Calculated minimum direct gap and mean nearest-neighbour distance for films that contain oxygen

Using SIESTA with PBEsol+D3, we calculated the minimum direct gap and mean nearest-neighbour distance for 9 films that contain oxygen. The table shows what came out.

```
crystal,crystal structure,film,minimum direct gap (eV),mean nearest-neighbour distance (Å)
Si2N2O(010),Cmc2_1,5.5 Å,2.732,1.65
GeO2(0001),P3_121,7.5 Å,2.607,1.78
LaAuO2(11-20),R-3m,5.8 Å,2.114,2.07
In2Ge2O7(110),C2/m,10.6 Å,1.629,1.85
ZnO(110),zinc blende,6.4 Å,1.595,1.91
In2O3(0001),R-3c,4.8 Å,1.302,2.05
K2Zn6O7(100),P4_2/mnm,10.8 Å,1.224,2.01
Zn2CdO3(100),Cmc2_1,10.1 Å,1.051,1.96
CdO(11-20),wurtzite,9.1 Å,0.654,2.15
```

On the whole, the minimum direct gap goes down as the mean nearest-neighbour distance goes up: where the mean nearest-neighbour distance is larger, the minimum direct gap tends to be smaller. LaAuO2(11-20) and Zn2CdO3(100) go against this. Although LaAuO2(11-20) has the larger mean nearest-neighbour distance of the two, 2.07 Å against 1.96 Å, its minimum direct gap is larger, 2.114 eV against 1.051 eV. CdO(11-20) has the largest mean nearest-neighbour distance here, 2.15 Å, while Si2N2O(010) has the smallest mean nearest-neighbour distance, 1.65 Å.